Crystals that contain sodium, with mean nearest-neighbour distance, minimum optical phonon frequency and maximum zone-centre phonon frequency without LO shift

This table holds calculated mean nearest-neighbour distance, minimum optical phonon frequency and maximum zone-centre phonon frequency without LO shift for 16 crystals that contain sodium. The method is r2SCAN, and the program is GPAW.

\begin{tabular}{lrrrr}
\hline
crystal & structure & mean nearest-neighbour distance (Å) & min. optical phonon at Γ (cm⁻¹) & max. phonon at Γ, no LO shift (cm⁻¹) \\
\hline
Na3Bi & Fm-3m & 3.295 & 78.62 & 161.5 \\
Na2Te & antifluorite & 3.153 & 141.48 & 155.6 \\
Na3Au & Fm-3m & 3.144 & 68.79 & 170.5 \\
Na3As & Fm-3m & 3.066 & 93.90 & 183.9 \\
Na3P & Fm-3m & 2.999 & 116.85 & 207.8 \\
NaZn3 & Cu3Au type & 2.896 & 64.66 & 243.4 \\
NaYAsBr & P4/mmm & 2.885 & 70.74 & 188.2 \\
Na3P & P6\_3/mmc & 2.878 & 74.24 & 237.6 \\
NaBiS2 & R-3m & 2.861 & 78.47 & 257.7 \\
KNaAl2Ge2 & P4mm & 2.816 & 67.36 & 337.9 \\
NaTiAs & P4/nmm & 2.743 & 123.68 & 300.5 \\
NaCrSe2 & R-3m & 2.666 & 132.56 & 277.8 \\
NaZnP & half-Heusler & 2.632 & 168.14 & 302.1 \\
Na2CdSnSe3S & Cm & 2.560 & 43.74 & 324.6 \\
NaGaS2 & I4/mcm & 2.498 & 70.30 & 408.0 \\
NaAlH4 & I4\_1/a & 1.751 & 130.51 & 1825.1 \\
\hline
\end{tabular}

Crystals with a higher maximum zone-centre phonon frequency without LO shift mostly have a smaller mean nearest-neighbour distance. Compare KNaAl2Ge2 and NaCrSe2. The maximum zone-centre phonon frequency without LO shift of KNaAl2Ge2 is higher, 337.9 cm⁻¹ against 277.8 cm⁻¹, but its mean nearest-neighbour distance is larger: 2.816 Å against 2.666 Å. The mean nearest-neighbour distance ranges from 1.751 Å for NaAlH4 up to 3.295 Å for Na3Bi.